**A table of crystals of space group P2_1/m that contain tellurium with their volume per atom, Young's modulus and Poisson's ratio**

For 6 crystals of space group P2_1/m that contain tellurium, the volume per atom, Young's modulus and Poisson's ratio were calculated with rVV10, using the unnamed code, and are collected in the table that follows. The mean atomic mass requires no calculation of the kind described above, since it is fixed by the formula. Calculations such as these cannot tell us whether every crystal listed can actually be made, and some are known only on paper.

```json
[
  {"crystal": "ReWTeS3", "volume per atom (Å³)": 20.6, "Young's modulus (GPa)": 67.5, "mean atomic mass (u)": 98.97, "Poisson's ratio": 0.260},
  {"crystal": "WMoTeS3", "volume per atom (Å³)": 20.7, "Young's modulus (GPa)": 77.7, "mean atomic mass (u)": 83.93, "Poisson's ratio": 0.246},
  {"crystal": "WSnTeS3", "volume per atom (Å³)": 24.3, "Young's modulus (GPa)": 24.9, "mean atomic mass (u)": 87.72, "Poisson's ratio": 0.373},
  {"crystal": "Ge2Te", "volume per atom (Å³)": 29.2, "Young's modulus (GPa)": 47.2, "mean atomic mass (u)": 90.95, "Poisson's ratio": 0.284},
  {"crystal": "GeSnTe", "volume per atom (Å³)": 33.2, "Young's modulus (GPa)": 40.3, "mean atomic mass (u)": 106.31, "Poisson's ratio": 0.304},
  {"crystal": "Sn2Te", "volume per atom (Å³)": 37.9, "Young's modulus (GPa)": 34.1, "mean atomic mass (u)": 121.67, "Poisson's ratio": 0.304}
]
```

The highest Poisson's ratio in the table belongs to WSnTeS3 (0.373), the lowest to WMoTeS3 (0.246). The Poisson's ratio and the Young's modulus tend to move in opposite directions: where the Poisson's ratio is higher, the Young's modulus is mostly lower. If we separate the 3 crystals that contain tin from the rest, we find a mean Poisson's ratio of 0.327 for them and of 0.263 for the others.